Below are 11 films with (10-10) faces. Their surface energy and mean nearest-neighbour distance were calculated with MEAM. The program was LAMMPS 22 Jul 2025.

\begin{tabular}{lrrrr}
\hline
crystal & crystal structure & film & surface energy (J/m²) & mean nearest-neighbour distance (Å) \\
\hline
AlN(10-10) & wurtzite & 5.4 Å & 1.60 & 1.8713 \\
Co(10-10) & P6\_3/mmc & 4.3 Å & 1.97 & 2.4203 \\
FeCo8Ni3(10-10) & P-31m & 11.1 Å & 2.11 & 2.4288 \\
NiCu(10-10) & R-3m & 4.3 Å & 1.58 & 2.4407 \\
Co2Pd(10-10) & P6\_3/mmc & 10.9 Å & 1.99 & 2.4550 \\
Ni2Pd(10-10) & CdI2 type & 9.1 Å & 1.58 & 2.4820 \\
Al(10-10) & P6\_3/mmc & 12.4 Å & 0.65 & 2.8165 \\
MgAl(10-10) & R-3m & 5.3 Å & 0.75 & 2.8977 \\
CaMg2(10-10) & P6\_3/mmc & 16.1 Å & 0.69 & 3.2012 \\
Pb(10-10) & hcp & 14.9 Å & 0.37 & 3.4239 \\
Y(10-10) & hcp & 18.7 Å & 1.59 & 3.5751 \\
\hline
\end{tabular}

Crystals with a higher surface energy mostly have a smaller mean nearest-neighbour distance. The tendency does not hold for Y(10-10) and Al(10-10). The surface energy of Y(10-10) is 1.59 J/m², that of Al(10-10) is 0.65 J/m². The mean nearest-neighbour distance of Y(10-10) is 3.5751 Å, that of Al(10-10) is 2.8165 Å, so it is larger for Y(10-10).

A similar surface energy does not mean a similar mean nearest-neighbour distance. NiCu(10-10) and Y(10-10) show this. Their surface energies are 1.58 J/m² and 1.59 J/m², their mean nearest-neighbour distances 2.4407 Å and 3.5751 Å. FeCo8Ni3(10-10) has the highest surface energy, with 2.11 J/m². Pb(10-10) has the lowest, with 0.37 J/m².